The table contains 10 point defects in crystals that contain nitrogen together with their distance to the site's neighbours and change in volume per atom, which were calculated with MACE-MPA-0 in MACE 0.3.16.

| crystal | crystal structure | defect | mean distance to neighbours (Å) | change in volume (%) |
|---|---|---|---|---|
| InN | Cmc2_1 | O-doped, −2.25% biaxial strain in the (11-20) plane, cell of 32 atoms | 2.2455 | 0.3 |
| Hf3N4 | I-43d | Pt-doped, cell of 28 atoms | 2.3946 | 4.6 |
| ScN | rock salt | 12.5% C | 2.2886 | 2.2 |
| Sc6InN7 | C2/m | O-doped, cell of 28 atoms | 2.3238 | −0.3 |
| Y3Sc4N7 | R3m | 11.1% Hf | 2.2600 | −1.3 |
| NbN | WC type | Cu-doped, cell of 36 atoms | 2.2934 | −0.3 |
| Al2GaInN4 | Pm | 25% C | 2.0268 | 2.7 |
| Ga2InN3 | P-3m1 | Sn-doped, cell of 24 atoms | 2.2695 | 0.7 |
| ZrHf2TiN4 | C2/m | O-doped, cell of 32 atoms | 2.3486 | 0.3 |
| GaAlN2 | Pmc2_1 | Ge-doped, cell of 32 atoms | 1.9063 | 0.4 |

Of all the crystals in the table, Pt-doped Hf3N4 had the largest change in volume per atom (4.6 %), and Y3Sc4N7 with 11.1% Hf had the smallest change in volume per atom (−1.3 %). I looked for a link between distance to the site's neighbours and change in volume per atom but found none that was clear in these data.